The following table contains calculated formation energy and effective hole mass for 12 crystals of three elements. The calculations were done with r2SCAN in VASP.

```
crystal                formation energy (eV/atom)  hole mass (mₑ)
Al2InN3 (I-4m2)                            −1.090             0.6
NbGaO4 (I-4m2)                             −2.537             1.3
Sr2ZnAs2 (I4/mmm)                          −1.047             0.4
HfSnO4 (R-3m)                              −2.725             1.1
Mg6Se5S (Cm)                               −1.497             0.7
Cd5Se2S3 (R3m)                             −0.772             0.4
Mg5Se4S (Immm)                             −1.497             0.6
Al7As6P (R3)                               −0.648             0.3
Mg2ZnO3 (P-3m1)                            −2.547             1.1
NbFeBi (half-Heusler)                       0.155             1.0
AlGa2P3 (P3m1)                             −0.596             0.3
Y2Ge2O7 (Fd-3m)                            −2.912             1.6
```

There is a general tendency for the formation energy to be lower when the effective hole mass is larger. The tendency does not hold for NbFeBi and Sr2ZnAs2. The effective hole mass of NbFeBi is larger (1.0 mₑ, against 0.4 mₑ for Sr2ZnAs2). Its formation energy is higher (0.155 eV/atom, against −1.047 eV/atom).